For each of 7 point defects in crystals that contain selenium, we calculated the maximum shift of a host atom, outward shift of the neighbours and gap between filled and empty levels with r2SCAN+D3(BJ), using GPAW, and the results are collected in the table below.

\begin{tabular}{lrrrrr}
\hline
crystal & crystal structure & defect & max. shift of a host atom (Å) & mean outward shift of neighbours (Å) & gap between filled and empty levels (eV) \\
\hline
Sn4Se7S & Pm & Sn vacancy (site 1 of 4), cell of 23 atoms & 2.1 & -0.36 & 0.495 \\
HfSeS & Cm & Hf vacancy (next to 3 S and 3 Se), cell of 26 atoms & 2.0 & -0.27 & 1.333 \\
SiSe2 & P2\_1/c & Si vacancy (site 2 of 2), cell of 23 atoms & 1.3 & -0.18 & 2.143 \\
GeSn2Se6 & P-31m & Sn-on-Se antisite, cell of 27 atoms & 0.7 & 0.22 & 0.000 \\
WMo3Se2S6 & Cm & Mo vacancy (site 1 of 3), cell of 23 atoms & 0.5 & 0.03 & 0.096 \\
HfPtSe2S2 & Pm & S-on-Pt antisite, cell of 24 atoms & 0.3 & 0.04 & 0.846 \\
W2SeS3 & P-3m1 & W vacancy (next to 3 S and 3 Se), cell of 35 atoms & 0.1 & -0.01 & 0.000 \\
\hline
\end{tabular}

The Sn vacancy in Sn4Se7S stands out with the largest maximum shift of a host atom in the table (2.1 Å), while the smallest maximum shift of a host atom belongs to the W vacancy in W2SeS3 (0.1 Å). As a rule, though not without exceptions, the crystals whose maximum shift of a host atom is larger have a smaller outward shift of the neighbours. Not every pair follows this pattern. Compare the Sn-on-Se antisite in GeSn2Se6 and the W vacancy in W2SeS3: the Sn-on-Se antisite in GeSn2Se6 has the larger maximum shift of a host atom, 0.7 Å to 0.1 Å, and still its outward shift of the neighbours, 0.22 Å, is larger than the -0.01 Å of the W vacancy in W2SeS3.